The values in the following table, the formation energy and mean nearest-neighbour distance of 9 crystals that contain niobium, were obtained from optB88-vdW calculations in CP2K 2026.2. The mean atomic mass in the table is not a result of the calculations but follows directly from the formula.

| crystal | structure | mean atomic mass (u) | formation energy (eV/atom) | mean nearest-neighbour distance (Å) |
|---|---|---|---|---|
| Nb4W5 | P-3m1 | 143.4 | -0.0632 | 2.756 |
| TaNb3 | Fm-3m | 114.9 | -0.0015 | 2.863 |
| TaNb5 | F-43m | 107.6 | 0.1738 | 2.875 |
| TaNbW2Se8 | Pmm2 | 106.1 | -0.6852 | 2.589 |
| NbW3Se3S5 | P3m1 | 86.8 | -0.8921 | 2.489 |
| TaNbC2 | P4/mmm | 74.5 | -0.7142 | 2.238 |
| TaNb2N3 | R32 | 68.1 | -1.3574 | 2.233 |
| Zr2TaNbN4 | Pmm2 | 64.0 | -1.6679 | 2.232 |
| Na2TaNbS6 | R3 | 51.2 | -1.1530 | 2.410 |

On the whole, the mean nearest-neighbour distance is larger where the formation energy is higher, although the rule is not strict. Not every pair fits, however. Compared with NbW3Se3S5, TaNbC2 has the higher formation energy, -0.7142 eV/atom against -0.8921 eV/atom, and still its mean nearest-neighbour distance of 2.238 Å is smaller than the 2.489 Å of NbW3Se3S5. The mean nearest-neighbour distance ranges from 2.232 Å for Zr2TaNbN4 up to 2.875 Å for TaNb5.